# Computed effective hole mass, density and maximum zone-centre phonon frequency without LO shift, crystals of space group C2/m

Calculated effective hole mass, density and maximum zone-centre phonon frequency without LO shift for 6 crystals of space group C2/m are tabulated here. Method: optB88-vdW, program: CP2K. The mean atomic mass follows directly from the formula and is not a calculated value.

```json
[
  {"crystal": "AlSe", "hole mass (mₑ)": 0.4, "mean atomic mass (u)": 53, "density (g/cm³)": 3.3, "max. phonon at Γ, no LO shift (cm⁻¹)": 455},
  {"crystal": "Hf2SnS6", "hole mass (mₑ)": 0.6, "mean atomic mass (u)": 74, "density (g/cm³)": 5.4, "max. phonon at Γ, no LO shift (cm⁻¹)": 325},
  {"crystal": "PtSnS4", "hole mass (mₑ)": 0.5, "mean atomic mass (u)": 74, "density (g/cm³)": 5.7, "max. phonon at Γ, no LO shift (cm⁻¹)": 326},
  {"crystal": "InSe", "hole mass (mₑ)": 0.3, "mean atomic mass (u)": 97, "density (g/cm³)": 5.7, "max. phonon at Γ, no LO shift (cm⁻¹)": 204},
  {"crystal": "GaSe", "hole mass (mₑ)": 0.3, "mean atomic mass (u)": 74, "density (g/cm³)": 4.7, "max. phonon at Γ, no LO shift (cm⁻¹)": 289},
  {"crystal": "HfSeS", "hole mass (mₑ)": 0.3, "mean atomic mass (u)": 97, "density (g/cm³)": 6.7, "max. phonon at Γ, no LO shift (cm⁻¹)": 307}
]
```

The maximum zone-centre phonon frequency without LO shift and the effective hole mass tend to rise together, with some exceptions. AlSe and Hf2SnS6 run against this: AlSe has the higher maximum zone-centre phonon frequency without LO shift (455 cm⁻¹ against 325 cm⁻¹), yet its effective hole mass is smaller, 0.4 mₑ against 0.6 mₑ. Averaged over the 3 crystals that contain sulfur, the effective hole mass is 0.5 mₑ, against 0.3 mₑ for the remaining ones.